**Crystals that contain hafnium: formation energy and effective electron mass**

Calculations with PBEsol in SIESTA 5.4.2 gave the formation energy and effective electron mass of 12 crystals that contain hafnium, which are collected in this table. Not all of the crystals here are known to be makeable. Calculations of this kind did not decide this, and some exist only on paper.

```
crystal                 formation energy (eV/atom)  electron mass (mₑ)
HfAlAu (half-Heusler)                        -0.51               0.291
HfPt2SnS8 (C2/m)                             -0.80               0.344
Hf2Si2GeSnN8 (Pm)                            -0.96               0.361
Hf3Si2GeN8 (Pm)                              -1.27               0.414
Hf2SnPb3O9 (P3m1)                            -2.26               0.347
HfGeO4 (Fmmm)                                -2.35               0.803
Ba4HfSnPb2O12 (I4/mmm)                       -2.38               0.187
HfGeO4 (I4_1/amd)                            -2.65               0.437
HfWO5 (I4mm)                                 -2.65               0.412
Hf2ZnO5 (Cmcm)                               -3.09               0.487
Zr2HfSiO8 (Amm2)                             -3.20               0.774
BaSrHf2O6 (Amm2)                             -3.45               0.560
```

The calculated formation energy was highest for HfAlAu (-0.51 eV/atom) and lowest for BaSrHf2O6 (-3.45 eV/atom). Crystals with a higher formation energy mostly had a smaller effective electron mass. The tendency did not hold for Hf2Si2GeSnN8 and Ba4HfSnPb2O12. Hf2Si2GeSnN8 had a formation energy of -0.96 eV/atom and an effective electron mass of 0.361 mₑ, while Ba4HfSnPb2O12 had -2.38 eV/atom and 0.187 mₑ, so the higher formation energy came with the larger effective electron mass.